The change in volume per atom and density of states near the Fermi level of point defects in crystals that contain tantalum

The change in volume per atom and density of states near the Fermi level of 14 point defects in crystals that contain tantalum were calculated with r2SCAN+D3(BJ) by means of the unnamed code. The values are reported in the table below.

\begin{tabular}{lrrrr}
\hline
crystal & crystal structure & defect & change in volume (\%) & DOS within 0.4 eV of the Fermi level (states/eV per atom) \\
\hline
TaWMoS6 & P3m1 & Te-doped, cell of 36 atoms & 2.145 & 0.2 \\
TaIrO4 & Pmn2\_1 & 25\% Sb & 2.709 & 0.3 \\
Ta2WMoS8 & Cm & Cl-doped, cell of 24 atoms & -0.132 & 0.3 \\
TaS2 & R-3m & F-doped, cell of 24 atoms & -0.410 & 0.5 \\
TaSe2 & P-6m2 & P-doped, cell of 36 atoms & -0.321 & 0.6 \\
HfTa2C3 & I4/mmm & O-doped, cell of 30 atoms & 0.279 & 0.3 \\
Ta2W2TeS7 & P3m1 & P-doped, cell of 36 atoms & -0.120 & 0.3 \\
TaMoSe2S2 & P-6m2 & P-doped, cell of 24 atoms & 0.102 & 0.4 \\
Ta2Si & I4/mcm & Mo-doped, cell of 24 atoms & -0.585 & 0.6 \\
Hf2TiTaSe8 & C2/m & P-doped, cell of 36 atoms & -0.237 & 0.3 \\
Ta4SiC3 & P6\_3/mmc & 25\% As & 0.347 & 0.3 \\
Ba3TiTa2O9 & P-3m1 & Cl-doped, cell of 45 atoms & 2.680 & 0.3 \\
TaW2MoS8 & Pmm2 & 12.5\% Nb & 0.419 & 0.3 \\
Ta3B4 & Immm & F-doped, cell of 35 atoms & 1.376 & 0.2 \\
\hline
\end{tabular}

At one end of the range lies TaIrO4 with 25% Sb, with a change in volume per atom of 2.709 %, and at the other end lies Mo-doped Ta2Si, with a change in volume per atom of -0.585 %. As a rule, though not without exceptions, the crystals with the larger changes in volume per atom are those with the lower densities of states near the Fermi level. The tendency does not hold for TaIrO4 with 25% Sb and F-doped Ta3B4. Here TaIrO4 with 25% Sb has the larger change in volume per atom (2.709 %, against 1.376 % for F-doped Ta3B4), but its density of states near the Fermi level, 0.3 states/eV per atom, is higher than the 0.2 states/eV per atom found for F-doped Ta3B4.